In VASP, with AM05, the Fermi velocity and mean nearest-neighbour distance were calculated for 6 crystals of space group R3m, and the table reports the results. From the formula alone follows the mean atomic mass, which is therefore not a calculated quantity.

| crystal | mean Fermi velocity (×10⁵ m/s) | mean atomic mass (u) | mean nearest-neighbour distance (Å) |
|---|---|---|---|
| TaSiC2 | 3.8 | 58 | 1.95 |
| TiVCN | 4.4 | 31 | 2.07 |
| ZrMoCN | 5.1 | 53 | 2.19 |
| TiMoCN | 5.3 | 42 | 2.11 |
| HfMoCN | 5.4 | 75 | 2.18 |
| ZrTaCN | 7.7 | 75 | 2.22 |

Where the Fermi velocity is higher, the mean nearest-neighbour distance is usually larger too. The tendency does not hold for TiMoCN and ZrMoCN. Of the two, TiMoCN has the higher Fermi velocity (5.3 ×10⁵ m/s against 5.1 ×10⁵ m/s), while its mean nearest-neighbour distance is smaller: 2.11 Å against 2.19 Å. For TiMoCN 2.11 Å, ZrMoCN 2.19 Å, HfMoCN 2.18 Å, which differ only in one element taken further down its group, the mean nearest-neighbour distance shows no steady trend.